**Calculated work function and density of states near the Fermi level for films that contain iridium**

The values of work function and density of states near the Fermi level shown here for 9 films that contain iridium come from RPBE calculations carried out in SIESTA 5.4.2. The geometries used here come from an earlier relaxation with PBEsol.

```
crystal,crystal structure,film,work function (eV),DOS within 0.2 eV of the Fermi level (states/eV per atom)
CoIr(001),C2/m,17.3 Å,4.4,1.41
PdIr(10-11),R-3m,7.1 Å,4.7,1.33
FeIrRu(0001),–,"13 Å, Fe at the surface",4.3,1.20
IrRu2(0001),–,"13 Å, Ru at the surface",4.8,1.17
AgIrRu(0001),–,"13 Å, Ag at the surface",4.6,0.77
Al2CoIr(110),Heusler,6.2 Å,4.7,0.73
CaHfZnIr(110),F-43m,7.0 Å,2.6,0.59
PdIrGe(100),P4/nmm,9.6 Å,4.6,0.59
NiIrSi2(110),Pmm2,8.9 Å,4.7,0.32
```

Set against each other, the density of states near the Fermi level and the work function of these crystals show no clear connection. Of all the entries, CoIr(001) comes out with the highest density of states near the Fermi level (1.41 states/eV per atom) and NiIrSi2(110) with the lowest density of states near the Fermi level (0.32 states/eV per atom).